Computed elastic constant C44, bulk modulus and longitudinal speed of sound of crystals that contain sulfur

Calculations with PBEsol in the unnamed plane-wave code gave the elastic constant C44, bulk modulus and longitudinal speed of sound of 15 crystals that contain sulfur, which are listed in the table.

<table>
<tr><th>crystal</th><th>structure</th><th>C44 (GPa)</th><th>bulk modulus (GPa)</th><th>longitudinal speed of sound (km/s)</th></tr>
<tr><td>SrMnSO6</td><td>P312</td><td>49.2</td><td>128.9</td><td>7.02</td></tr>
<tr><td>TiS</td><td>P4/nmm</td><td>38.3</td><td>102.0</td><td>6.18</td></tr>
<tr><td>BeCu3S4</td><td>P-43m</td><td>39.2</td><td>96.7</td><td>5.72</td></tr>
<tr><td>AgBS2</td><td>I-42d</td><td>16.0</td><td>105.3</td><td>5.34</td></tr>
<tr><td>KMg2GaS4</td><td>I-42m</td><td>20.6</td><td>41.1</td><td>4.92</td></tr>
<tr><td>GaCd2AgS4</td><td>I-42m</td><td>27.0</td><td>66.2</td><td>4.37</td></tr>
<tr><td>Al2TeS2</td><td>I4_1md</td><td>21.8</td><td>27.9</td><td>4.08</td></tr>
<tr><td>Ba3SeS2</td><td>P-3m1</td><td>33.8</td><td>44.3</td><td>4.07</td></tr>
<tr><td>CsLuS2</td><td>R-3m</td><td>29.0</td><td>47.5</td><td>3.89</td></tr>
<tr><td>Cd3Hg2SeS4</td><td>I-4m2</td><td>24.0</td><td>59.0</td><td>3.63</td></tr>
<tr><td>Cd5Te2Se2S</td><td>R3m</td><td>12.6</td><td>47.8</td><td>3.46</td></tr>
<tr><td>Li3NbS4</td><td>P-43m</td><td>3.4</td><td>11.4</td><td>3.30</td></tr>
<tr><td>Ga4CdBi4S</td><td>R3m</td><td>18.5</td><td>43.6</td><td>3.25</td></tr>
<tr><td>Hg2SeS</td><td>I-42d</td><td>23.3</td><td>55.7</td><td>3.10</td></tr>
<tr><td>In2TeS2</td><td>I4_1md</td><td>11.6</td><td>16.4</td><td>2.61</td></tr>
</table>

The bulk modulus was highest for SrMnSO6 and lowest for Li3NbS4, with values of 128.9 GPa and 11.4 GPa. Where the longitudinal speed of sound was higher, the bulk modulus was mostly higher too.

Not every pair followed it. Al2TeS2 had a higher longitudinal speed of sound than Hg2SeS (4.08 km/s against 3.10 km/s), but a bulk modulus of 27.9 GPa, which was lower than the 55.7 GPa of Hg2SeS. Another exception was found for KMg2GaS4, which had a higher longitudinal speed of sound than Cd3Hg2SeS4 (4.92 km/s and 3.63 km/s) but a bulk modulus that was lower (41.1 GPa and 59.0 GPa).

Some of the crystals listed here exist only on paper. The calculations did not establish whether each of them can be made.